Below are band gap, surface energy, ionisation energy and electron affinity of 13 films that contain arsenic, calculated with r2SCAN using VASP.

| crystal | crystal structure | film | band gap (eV) | surface energy (J/m²) | ionisation energy (eV) | electron affinity (eV) |
|---|---|---|---|---|---|---|
| AlInAs2(100) | Pmn2_1 | 4.2 Å | 2.03 | 0.565 | 5.67 | 3.645 |
| Al2GaAsP2(010) | Imm2 | 9.8 Å | 1.19 | 0.944 | 5.66 | 4.464 |
| AlAs(001) | Pa-3 | 13.9 Å | 1.51 | 0.648 | 5.62 | 4.113 |
| Al4SbAs2P(11-20) | P3m1 | 8.2 Å | 1.64 | 0.652 | 5.41 | 3.766 |
| BeSnAs2(110) | I-42d | 4.0 Å | 1.03 | 0.682 | 5.37 | 4.336 |
| InAs(11-20) | wurtzite | 8.6 Å | 1.39 | 0.498 | 5.34 | 3.947 |
| Ga2In3As3P2(11-20) | R3m | 8.2 Å | 1.47 | 0.593 | 5.30 | 3.831 |
| GaInAs2(11-20) | R3m | 6.2 Å | 0.62 | 0.630 | 5.20 | 4.577 |
| Ga2AsN(11-20) | R3m | 5.4 Å | 0.61 | 0.518 | 5.14 | 4.524 |
| GaAs(10-10) | wurtzite | 10.3 Å | 1.35 | 0.615 | 5.13 | 3.774 |
| MgBe2As2(11-20) | P-3m1 | 11.3 Å | 1.16 | 0.767 | 4.76 | 3.597 |
| CuAsS(100) | Pnma | 5.6 Å | 0.49 | 0.454 | 4.62 | 4.130 |
| LaAsTe(010) | Pnma | 8.3 Å | 0.90 | 0.788 | 4.30 | 3.400 |

Crystals with a larger band gap mostly have a higher ionisation energy too. An exception: Ga2In3As3P2(11-20) has a larger band gap than Al2GaAsP2(010) (1.47 eV, 1.19 eV), and still its ionisation energy is lower (5.30 eV, 5.66 eV).

BeSnAs2(110) and GaAs(10-10) go against the trend too. The band gap is larger for GaAs(10-10) (1.35 eV against 1.03 eV), but the ionisation energy of GaAs(10-10) is lower (5.13 eV against 5.37 eV). The band gap averages 1.59 eV over the 4 crystals that contain aluminium and 1.00 eV over the rest.